The table below lists band gap, formation energy and mean nearest-neighbour distance for 11 crystals of space group P-4m2 that contain oxygen, all calculated with PBE in GPAW.

```
crystal,band gap (eV),formation energy (eV/atom),mean nearest-neighbour distance (Å)
ZrTiO4,2.396,-3.105,1.9870
YTaO4,2.376,-3.034,2.1054
ZrHf2TiO8,2.315,-3.249,2.0352
Hf3TiO8,2.283,-3.248,2.0376
LaTaO4,2.045,-2.869,2.1709
Hf2TiGeO8,1.202,-2.684,1.9785
TaBiO4,1.143,-1.934,2.1398
ZnCdO2,0.000,-1.180,2.0630
ZnGeO2,0.000,-0.978,2.0659
HfNbO4,0.000,-2.852,2.0586
Hf2TiTaO8,0.000,-3.005,2.0323
```

Although LaTaO4 and HfNbO4 share nearly the same formation energy, −2.869 eV/atom and −2.852 eV/atom, their band gaps of 2.045 eV and 0.000 eV are clearly different. The formation energy and the band gap tend to move in opposite directions: where the formation energy is higher, the band gap is mostly smaller. The tendency does not hold for Hf2TiGeO8 compared with Hf2TiTaO8. Although the formation energy of Hf2TiGeO8 is higher, at −2.684 eV/atom against −3.005 eV/atom, its band gap of 1.202 eV is larger than the 0.000 eV of Hf2TiTaO8. Calculations of this kind don't tell us whether all of these crystals can be made. Some of them exist only on paper.